## Crystals with the cubic perovskite structure: calculated formation energy, band gap and lattice parameter a

Calculated values of formation energy, band gap and lattice parameter a are reported here for 12 crystals with the cubic perovskite structure. They were obtained with VASP at the TPSS level. The mean atomic mass requires no calculation, being determined by the composition of each crystal.

| crystal | formation energy (eV/atom) | mean atomic mass (u) | band gap (eV) | a (Å) |
|---|---|---|---|---|
| SrHfO3 | -3.431 | 63 | 3.845 | 4.126 |
| KMgF3 | -3.293 | 24 | 7.425 | 4.021 |
| PbZrO3 | -2.502 | 69 | 2.379 | 4.163 |
| KCdF3 | -2.409 | 42 | 3.336 | 4.450 |
| CsBaI3 | -1.804 | 130 | 3.951 | 6.816 |
| CsSrI3 | -1.795 | 120 | 4.027 | 6.495 |
| RbSnBr3 | -1.292 | 89 | 0.677 | 5.865 |
| CsPbI3 | -1.122 | 144 | 1.600 | 6.401 |
| CsSnI3 | -1.063 | 126 | 0.580 | 6.299 |
| RbGeI3 | -0.909 | 108 | 0.612 | 5.914 |
| KGeI3 | -0.868 | 98 | 0.563 | 5.890 |
| NaGeI3 | -0.670 | 95 | 0.468 | 5.844 |

On the whole, the mean atomic mass tends to be higher where the lattice parameter a is larger. KCdF3 and SrHfO3 provide a counterexample. The lattice parameter a of KCdF3 is larger (4.450 Å against 4.126 Å), but the mean atomic mass of KCdF3 is lower (42 u against 63 u). The mean lattice parameter a is 6.237 Å for the 7 crystals that contain iodine and 4.525 Å for those that do not.